Calculations with LDA in CP2K gave the Fermi velocity and mean nearest-neighbour distance of the 9 crystals that contain oxygen listed here.

| crystal | structure | mean Fermi velocity (×10⁵ m/s) | mean nearest-neighbour distance (Å) |
|---|---|---|---|
| Zr2CO | R-3m | 7.206 | 2.2673 |
| InCuO2 | P4mm | 6.003 | 2.0527 |
| CuPbO2 | P4mm | 5.635 | 2.0308 |
| ZnCuO2 | P4mm | 5.388 | 1.9387 |
| GaCuO2 | P-6m2 | 3.430 | 2.0175 |
| CuSnO2 | I4mm | 3.246 | 2.0275 |
| NiHgO2 | R-3m | 3.133 | 2.1148 |
| InAgO2 | P4/mmm | 2.477 | 2.1974 |
| ZnFeO2 | P4/mmm | 2.281 | 2.0906 |

No clear relation between Fermi velocity and mean nearest-neighbour distance was seen in this table. The calculated Fermi velocity was highest for Zr2CO (7.206 ×10⁵ m/s) and lowest for ZnFeO2 (2.281 ×10⁵ m/s).